The formation energy and density of states near the Fermi level of crystals that contain hafnium

Calculations with Quantum ESPRESSO 7.5 at the PBEsol level furnish the formation energy and density of states near the Fermi level of the 17 crystals that contain hafnium collected in the following table. Unlike the other columns, the mean atomic mass is fixed by the formula alone and was not calculated.

```
crystal    structure  formation energy (eV/atom)  DOS within 0.2 eV of the Fermi level (states/eV per atom)  mean atomic mass (u)
HfNbO4          Cmmm                     -3.0217                                                      0.481                    56
Hf2GeO3        P-6m2                     -2.0635                                                      0.596                    80
Zr3HfN4         R-3m                     -1.9712                                                      0.315                    64
ZrHfN2      I4_1/amd                     -1.9670                                                      0.299                    74
Hf4NbN5         R-3m                     -1.8121                                                      0.295                    88
Zr4HfCN4        Imm2                     -1.7875                                                      0.310                    61
Hf5C2N3         R-3m                     -1.6305                                                      0.220                    96
HfTiCrN3        P3m1                     -1.4659                                                      0.371                    53
HfTiN           Cmmm                     -1.4333                                                      0.456                    80
Zr2Hf2CN3      P-6m2                     -1.3226                                                      0.258                    74
Hf4Sn2CN       P-3m1                     -1.0221                                                      0.352                   122
ZrHf4C5         C2/m                     -1.0019                                                      0.145                    87
Hf3TaC4        Pm-3m                     -0.9609                                                      0.180                    96
HfTiC2          Pmmn                     -0.9315                                                      0.148                    63
Hf4WC5          R-3m                     -0.8173                                                      0.202                    96
Y2Hf3PC4         R3m                     -0.8082                                                      0.277                    79
Hf3GeSnC3        R3m                      0.1095                                                      0.248                    95
```

The formation energy ranges from -3.0217 eV/atom for HfNbO4 to 0.1095 eV/atom for Hf3GeSnC3. There is a general tendency for the formation energy to be lower in those crystals whose density of states near the Fermi level is higher. The tendency does not hold for HfTiN and ZrHfN2. Although the density of states near the Fermi level of HfTiN is higher (0.456 states/eV per atom as against 0.299 states/eV per atom), its formation energy of -1.4333 eV/atom is higher than the -1.9670 eV/atom of ZrHfN2.